I computed maximum gap near the Fermi level and distance to the site's neighbours for 8 point defects in crystals that contain nitrogen with r2SCAN, using the unnamed plane-wave code. The results are in the table.

| crystal | crystal structure | defect | max. gap near the Fermi level (eV) | mean distance to neighbours (Å) |
|---|---|---|---|---|
| TaNO | P2_1/c | Cl-doped, cell of 24 atoms | 1.94 | 2.362 |
| CuPN2 | I-42d | Pt-doped, cell of 32 atoms | 0.95 | 2.187 |
| PtN2 | Pa-3 | Sb-doped, cell of 48 atoms | 1.31 | 2.146 |
| SiGeSnN4 | Pm | Sb-doped, cell of 28 atoms | 1.40 | 2.020 |
| ScN | zinc blende | Al-doped, cell of 32 atoms | 2.71 | 1.948 |
| Si3N4 | Fd-3m | 12.5% C | 2.48 | 1.897 |
| AlGa2N3 | P6_3mc | Si-doped, cell of 36 atoms | 2.60 | 1.775 |
| B6PN5 | P31m | 16.7% C | 4.01 | 1.617 |

The distance to the site's neighbours and the maximum gap near the Fermi level tend to move in opposite directions here. Compare Cl-doped TaNO and Sb-doped PtN2. The distance to the site's neighbours of Cl-doped TaNO is larger (2.362 Å against 2.146 Å), but its maximum gap near the Fermi level, 1.94 eV, is larger than that of Sb-doped PtN2, 1.31 eV. Of all entries, B6PN5 with 16.7% C has the largest maximum gap near the Fermi level (4.01 eV) and Pt-doped CuPN2 the smallest (0.95 eV).